The table below covers 8 crystals that contain carbon. The bulk modulus, density of states near the Fermi level and maximum zone-centre phonon frequency without LO shift in it were calculated with PBE, using CP2K. The mean atomic mass is set by the formula alone, and the calculations don't enter into it.

| crystal | bulk modulus (GPa) | DOS within 0.2 eV of the Fermi level (states/eV per atom) | mean atomic mass (u) | max. phonon at Γ, no LO shift (cm⁻¹) |
|---|---|---|---|---|
| Ge7C (P-43m) | 71.06 | 0.1 | 65.05 | 462 |
| TaC (WC type) | 293.33 | 0.8 | 96.48 | 496 |
| TaVC2 (P4/mmm) | 308.59 | 0.5 | 63.98 | 667 |
| TaNbC2 (P4/mmm) | 313.00 | 0.3 | 74.47 | 595 |
| SiC (rock salt) | 246.71 | 0.2 | 20.05 | 403 |
| WC (zinc blende) | 265.77 | 0.5 | 97.93 | 593 |
| Si4GeC (P3m1) | 97.15 | 0.0 | 32.83 | 734 |
| SiC (Imm2) | 181.95 | 0.2 | 20.05 | 880 |

So bulk modulus and density of states near the Fermi level tend to rise together, and a higher bulk modulus generally means a higher density of states near the Fermi level. Not every crystal fits, though. TaNbC2 has a bulk modulus of 313.00 GPa against 293.33 GPa for TaC, but its density of states near the Fermi level, at 0.3 states/eV per atom, is lower than the 0.8 states/eV per atom of TaC. Among these crystals, TaNbC2 has the highest bulk modulus, 313.00 GPa, while Ge7C has the lowest, 71.06 GPa. Take the 3 crystals that contain tantalum. Their mean bulk modulus is 304.97 GPa. For the remaining crystals it's 172.53 GPa.